Calculated elastic constant C11 and density of states near the Fermi level of crystals of two elements

For 20 crystals of two elements, the elastic constant C11 and density of states near the Fermi level were calculated with PBEsol using SIESTA, and the results are given in the table.

| crystal | C11 (GPa) | DOS within 0.2 eV of the Fermi level (states/eV per atom) |
|---|---|---|
| Ag2I3 (R-3c) | 42.6 | 1.060 |
| LiMg2 (P-3m1) | 53.5 | 0.430 |
| Mg2Pb (antifluorite) | 68.3 | 0.083 |
| V2Se5 (I4/mmm) | 68.6 | 0.726 |
| AuHg (NiAs type) | 80.1 | 0.232 |
| Mg2Sn (antifluorite) | 80.9 | 0.074 |
| Li2F (CdI2 type) | 83.6 | 0.135 |
| Al2Cd (CdI2 type) | 113.5 | 0.338 |
| LaGe3 (Cu3Au type) | 119.0 | 0.587 |
| Au3Sn (Fm-3m) | 121.8 | 0.198 |
| ScBi (rock salt) | 151.4 | 0.195 |
| Al3Ag (I4/mmm) | 156.9 | 0.339 |
| Al2Cu (antifluorite) | 167.9 | 0.278 |
| AgAu3 (Cu3Au type) | 169.4 | 0.255 |
| CuAg (P4/mmm) | 222.5 | 0.283 |
| CoO (rock salt) | 229.0 | 1.934 |
| NiO (rock salt) | 273.6 | 0.845 |
| GaRu (CsCl type) | 320.2 | 0.884 |
| Nb3Pt (Pm-3n) | 417.9 | 1.272 |
| HfC (rock salt) | 547.1 | 0.144 |

The highest elastic constant C11 in the table is found for HfC (547.1 GPa), and the lowest elastic constant C11 for Ag2I3 (42.6 GPa). Within this set, the density of states near the Fermi level cannot be inferred from the elastic constant C11, as no clear trend connects the two. The 3 crystals that contain magnesium have a mean elastic constant C11 of 67.6 GPa, compared with 193.2 GPa for the remaining crystals.